Table of density and mean nearest-neighbour distance for crystals that contain platinum

The table below gives the density and mean nearest-neighbour distance of 10 crystals that contain platinum, calculated with PET-OMat-S in UPET. I should add that the mean atomic mass comes from the formula, not from the calculations.

```
crystal       structure  mean atomic mass (u)  density (g/cm³)  mean nearest-neighbour distance (Å)
YInPt             P-62m                 132.9            10.04                                2.893
AgAuPt2            P2/m                 173.8            17.49                                2.833
CePtSn             Pnma                 151.3            10.84                                2.829
AlPt             P4/mmm                 111.0            12.49                                2.684
Mn2Fe2Ni7Pt5         P2                 100.5            12.99                                2.568
Pt2Si            I4/mmm                 139.4            14.71                                2.487
TiPdPt2Si3Ge         Pm                  87.7             9.21                                2.483
Fe9Ni2Pt         P4/mmm                  67.9             9.34                                2.482
Ni4Pt4Si5Ge3         Pm                  85.8             9.93                                2.378
Nd2PtO4            Fmmm                  78.2             8.69                                2.099
```

Crystals with a higher mean atomic mass tend, on the whole, to have a higher density as well. For YInPt and Mn2Fe2Ni7Pt5 the tendency is reversed. The mean atomic mass is 132.9 u for YInPt and 100.5 u for Mn2Fe2Ni7Pt5, while the density is 10.04 g/cm³ and 12.99 g/cm³, so that the density of YInPt is lower despite its higher mean atomic mass. YInPt is less dense than Mn2Fe2Ni7Pt5 even though its atoms are heavier. The reason is that they take up more room, with a volume per atom of 22.0 Å³ against 12.9 Å³.